### Calculated values of volume per atom, minimum optical phonon frequency, Young's modulus and elastic constant C33 for crystals of space group P-3m1 that contain platinum

The following table collects the calculated volume per atom, minimum optical phonon frequency, Young's modulus and elastic constant C33 of 10 crystals of space group P-3m1 that contain platinum. The calculations were carried out in LAMMPS at the EAM level.

| crystal | volume per atom (Å³) | min. optical phonon at Γ (cm⁻¹) | Young's modulus (GPa) | C33 (GPa) |
|---|---|---|---|---|
| Fe3Co2Pt | 11.472 | 120.8 | 215.8 | 404.7 |
| Cu5Pt | 12.178 | 41.3 | 112.7 | 236.7 |
| Ag5Pt | 16.396 | 32.6 | 100.1 | 163.6 |
| Cu9Au2Pt | 12.623 | 56.4 | 86.7 | 179.8 |
| Fe8Ni3Pt | 11.672 | 24.3 | 107.8 | 265.9 |
| Co3Pt2 | 12.903 | 31.1 | 171.3 | 322.5 |
| Fe2Ni9Pt | 11.068 | 85.1 | 192.7 | 332.5 |
| AlCu2Pt | 13.208 | 57.3 | 67.6 | 99.2 |
| FePt5 | 14.313 | 37.3 | 181.0 | 326.0 |
| Fe2Co3Pt | 11.419 | 122.3 | 215.6 | 395.4 |

The Young's modulus and the elastic constant C33 tend to rise together across the table. Of Cu5Pt and Fe8Ni3Pt, it is Cu5Pt that has the higher Young's modulus (112.7 GPa, against 107.8 GPa for Fe8Ni3Pt). Its elastic constant C33, however, is lower: 236.7 GPa against 265.9 GPa. The elastic constant C33 ranges from 99.2 GPa for AlCu2Pt to 404.7 GPa for Fe3Co2Pt. Of the crystals listed, 3 contain cobalt. Their mean elastic constant C33 is 374.2 GPa, while that of the others is 229.1 GPa.